## Table of band gap and mean nearest-neighbour distance for crystals of space group R-3

The data cover 8 crystals of space group R-3. Their band gap and mean nearest-neighbour distance were computed in VASP at the LDA level. No calculation was needed for the mean atomic mass. The formula determines it.

```json
[
  {"crystal": "CsAsF6", "band gap (eV)": 5.51, "mean nearest-neighbour distance (Å)": 1.9025, "mean atomic mass (u)": 40.23},
  {"crystal": "TaNbH2O6", "band gap (eV)": 2.09, "mean nearest-neighbour distance (Å)": 1.5512, "mean atomic mass (u)": 37.19},
  {"crystal": "AlIn3O6", "band gap (eV)": 1.86, "mean nearest-neighbour distance (Å)": 2.0167, "mean atomic mass (u)": 46.74},
  {"crystal": "MgGeS3", "band gap (eV)": 0.76, "mean nearest-neighbour distance (Å)": 2.3981, "mean atomic mass (u)": 38.62},
  {"crystal": "CdSnS3", "band gap (eV)": 0.42, "mean nearest-neighbour distance (Å)": 2.5248, "mean atomic mass (u)": 65.46},
  {"crystal": "TiSn2Se6", "band gap (eV)": 0.00, "mean nearest-neighbour distance (Å)": 2.5867, "mean atomic mass (u)": 84.35},
  {"crystal": "Cr2S3", "band gap (eV)": 0.00, "mean nearest-neighbour distance (Å)": 2.3015, "mean atomic mass (u)": 40.03},
  {"crystal": "YMo6S8", "band gap (eV)": 0.00, "mean nearest-neighbour distance (Å)": 2.4109, "mean atomic mass (u)": 61.41}
]
```

The mean atomic mass and the mean nearest-neighbour distance tend to rise together. Where the mean atomic mass is higher, the mean nearest-neighbour distance is mostly larger too. Against the trend, the mean nearest-neighbour distance of CsAsF6 is smaller than that of MgGeS3, at 1.9025 Å against 2.3981 Å. This holds although the mean atomic mass of CsAsF6 is higher, at 40.23 u against 38.62 u. The largest mean nearest-neighbour distance in the table belongs to TiSn2Se6, at 2.5867 Å. The smallest belongs to TaNbH2O6, at 1.5512 Å.